# Results for films with (100) faces: density of states near the Fermi level and maximum atomic spin moment

For 11 films with (100) faces, the density of states near the Fermi level and maximum atomic spin moment were calculated with PBE using the unnamed code, and the results are gathered in the following table.

\begin{tabular}{lrrrr}
\hline
crystal & crystal structure & film & DOS within 0.2 eV of the Fermi level (states/eV per atom) & max. spin moment of an atom (μB) \\
\hline
Y5Mn5Al3Ga2(100) & – & 10 Å, Ga at the surface & 1.00 & 2.87 \\
CoCu(100) & C2/m & 16.4 Å & 0.88 & 1.71 \\
Fe2Co5(100) & – & 8 Å, Fe at the surface & 1.19 & 2.92 \\
Co2Si(100) & Pnma & 9.8 Å & 1.05 & 1.47 \\
La2NiS4(100) & I4/mmm & 7.0 Å & 0.52 & 0.64 \\
CrCoSi2(100) & P2\_1 & 4.6 Å & 0.92 & 1.92 \\
Y5Mn5Al3As2(100) & – & 10 Å, As at the surface & 1.03 & 2.92 \\
VO2(100) & P4\_2/mnm & 6.9 Å & 0.41 & 1.18 \\
CoPd(100) & C2/m & 17.4 Å & 1.22 & 2.02 \\
FeNi(100) & C2/m & 12.4 Å & 1.02 & 2.83 \\
FeNi3(100) & Pmmn & 4.1 Å & 1.29 & 2.93 \\
\hline
\end{tabular}

Of all the crystals listed, FeNi3(100) shows the largest maximum atomic spin moment (2.93 μB), while the smallest maximum atomic spin moment belongs to La2NiS4(100) (0.64 μB). On the whole, crystals with a larger maximum atomic spin moment also tend to have a higher density of states near the Fermi level, although the tendency is not without exceptions. Y5Mn5Al3Ga2(100) runs against this tendency: its maximum atomic spin moment of 2.87 μB is larger than that of Co2Si(100) (1.47 μB), yet its density of states near the Fermi level, 1.00 states/eV per atom, is lower than the 1.05 states/eV per atom found for Co2Si(100).